Crystals of space group Im-3m compared by formation energy and Young's modulus

Using VASP 6.6.1 and PBEsol, the formation energy and Young's modulus were calculated for 9 crystals of space group Im-3m, as listed in the table below.

| crystal | formation energy (eV/atom) | Young's modulus (GPa) |
|---|---|---|
| Sr3Ca4La | 0.07 | 24 |
| YSc3Ag4 | -0.29 | 86 |
| Ga4CoIr3 | -0.37 | 156 |
| Sc4CuRu3 | -0.48 | 157 |
| Ta7Ag | 0.12 | 177 |
| Sc3TiRu4 | -0.54 | 200 |
| Al4Ni3Os | -0.62 | 224 |
| Ti4BeRu3 | -0.58 | 273 |
| Al4RhIr3 | -0.98 | 301 |

A higher Young's modulus tends to come with a lower formation energy in this table. Ta7Ag does not fit this tendency. Its Young's modulus is higher than that of YSc3Ag4 (177 GPa against 86 GPa), yet its formation energy is higher (0.12 eV/atom against -0.29 eV/atom). Of all the crystals listed, Al4RhIr3 comes out with the highest Young's modulus (301 GPa), while Sr3Ca4La has the lowest (24 GPa).